The table lists the electron affinity, mean nearest-neighbour distance, minimum direct gap and ionisation energy of 15 films with (110) faces that contain tellurium, calculated with PBEsol in VASP.

| crystal | crystal structure | film | electron affinity (eV) | mean nearest-neighbour distance (Å) | minimum direct gap (eV) | ionisation energy (eV) |
|---|---|---|---|---|---|---|
| Be3Te2O(110) | – | 12 Å, O at the surface | 3.942 | 2.0653 | 0.64 | 4.58 |
| Be3Te2Se(110) | – | 12 Å, Se at the surface | 3.655 | 2.3160 | 1.99 | 5.21 |
| WSnTe2S2(110) | Imm2 | 5.4 Å | 4.707 | 2.4913 | 0.60 | 5.25 |
| AlCuTe2(110) | I-42d | 8.5 Å | 4.204 | 2.5366 | 1.19 | 5.05 |
| Cd2TeSe(110) | – | 9 Å, Te at the surface | 4.004 | 2.6339 | 1.21 | 5.21 |
| AgInTe2(110) | I-42d | 9.1 Å | 4.091 | 2.7228 | 1.05 | 5.14 |
| Li2Te(110) | antifluorite | 11.5 Å | 2.565 | 2.7476 | 2.64 | 5.10 |
| LiAgTe(110) | half-Heusler | 9.2 Å | 3.198 | 2.7525 | 1.16 | 4.36 |
| SrZnTe2(110) | – | 9 Å, Zn at the surface | 5.525 | 2.8971 | 0.18 | 5.70 |
| Pb5Te2Se3(110) | C2/m | 8.3 Å | 3.809 | 2.9071 | 0.89 | 4.70 |
| Pb2TeS(110) | P4/mmm | 9.4 Å | 4.151 | 2.9509 | 0.15 | 4.30 |
| PbTe(110) | rock salt | 13.6 Å | 4.047 | 3.0653 | 0.78 | 4.74 |
| BaSrTe2(110) | – | 10 Å, Sr at the surface | 2.799 | 3.2758 | 1.83 | 4.35 |
| BaTe(110) | rock salt | 14.7 Å | 2.719 | 3.3994 | 1.35 | 3.97 |
| Cs2Te(110) | Pnma | 9.7 Å | 1.450 | 3.6698 | 1.64 | 3.09 |

Crystals with a higher ionisation energy mostly showed a smaller mean nearest-neighbour distance. The comparison of SrZnTe2(110) with Be3Te2O(110) ran counter to this: an ionisation energy of 5.70 eV against 4.58 eV came with a mean nearest-neighbour distance of 2.8971 Å against 2.0653 Å, so the mean nearest-neighbour distance of SrZnTe2(110) was larger. The largest mean nearest-neighbour distance in the table was found for Cs2Te(110), at 3.6698 Å, and the smallest for Be3Te2O(110), at 2.0653 Å.